## Calculated maximum gap near the Fermi level and defect formation energy of point defects in crystals that contain hafnium

The table below lists the maximum gap near the Fermi level and defect formation energy of 12 point defects in crystals that contain hafnium, all calculated with PBE+D3(BJ) in VASP.

```
crystal     crystal structure                                                                  defect  max. gap near the Fermi level (eV)  defect formation energy (eV)
ZrHf2Se2S4               C2/m                                       Hf interstitial, cell of 28 atoms                                0.21                        -1.583
Hf2Se3S                 P-3m1                        S-on-Se antisite (site 1 of 3), cell of 36 atoms                                0.29                        -0.540
Hf5SeS9                  P3m1                        Se-on-S antisite (site 9 of 9), cell of 45 atoms                                0.43                         0.550
HfSnSe4                 P-3m1                                        F interstitial, cell of 25 atoms                                0.44                        -1.709
ZrHf2Se3S3               P3m1                                     Hf-on-Zr antisite, cell of 36 atoms                                0.45                        -0.041
HfSnS4                  P-3m1                                        S interstitial, cell of 25 atoms                                0.62                         1.190
ZrHfS4                  P-3m1                               S vacancy (site 4 of 4), cell of 35 atoms                                0.65                         4.053
HfS2                   P6_3mc                                        H interstitial, cell of 25 atoms                                0.77                         0.746
HfSeS                    P3m1                                             S vacancy, cell of 26 atoms                                0.88                         4.115
Hf3SeS5                    Cm                               S vacancy (site 3 of 5), cell of 26 atoms                                1.03                         3.981
HfNCl                    R-3m  Hf vacancy, +1.6% biaxial strain in the (0001) plane, cell of 23 atoms                                2.14                        12.036
ZrHfBr8                    P2                              Br vacancy (site 4 of 4), cell of 29 atoms                                2.18                         3.587
```

Crystals with a larger maximum gap near the Fermi level mostly have a higher defect formation energy as well. The Br vacancy in ZrHfBr8 and the S vacancy in HfSeS go against this. Although the Br vacancy in ZrHfBr8 has the larger maximum gap near the Fermi level of the two (2.18 eV and 0.88 eV), its defect formation energy of 3.587 eV is lower than the 4.115 eV of the S vacancy in HfSeS. The mean defect formation energy is 0.682 eV for the 7 crystals that contain selenium and 4.322 eV for all the others. A similar maximum gap near the Fermi level does not guarantee a similar defect formation energy. The Hf vacancy in HfNCl has 2.14 eV and the Br vacancy in ZrHfBr8 has 2.18 eV, but their defect formation energies are 12.036 eV and 3.587 eV.